### Films with (100) faces and their calculated minimum direct gap, electron affinity and ionisation energy

The table lists the minimum direct gap, electron affinity and ionisation energy of 9 films with (100) faces, as calculated with PBEsol+D3 in GPAW. Prior to these calculations, all structures were relaxed using PBEsol.

```
crystal        crystal structure    film  minimum direct gap (eV)  electron affinity (eV)  ionisation energy (eV)
SnO2(100)               P4_2/mnm  11.9 Å                    1.305                    6.56                   7.869
ZnGeN2(100)               Pna2_1   8.2 Å                    1.266                    4.45                   5.649
SiGeO4(100)              P-42_1m   4.3 Å                    3.233                    5.47                   8.678
Ga2O3(100)                  C2/m   6.0 Å                    2.248                    4.87                   7.105
AlGaInN3(100)               P2_1   9.8 Å                    1.378                    4.11                   5.485
GaInO3(100)                 C2/m  19.1 Å                    1.654                    5.17                   6.782
Al3Sb2P(100)                Imm2  10.5 Å                    0.824                    4.54                   5.141
Ga3AsP2(100)                Imm2   5.8 Å                    0.754                    4.96                   5.247
AlGaS3(100)                 C2/m  15.1 Å                    0.917                    5.39                   6.273
```

Crystals with a larger minimum direct gap tend to have a higher ionisation energy as well. This tendency is not followed by AlGaInN3(100) and AlGaS3(100). Although AlGaInN3(100) has the larger minimum direct gap (1.378 eV against 0.917 eV), its ionisation energy is lower (5.485 eV against 6.273 eV).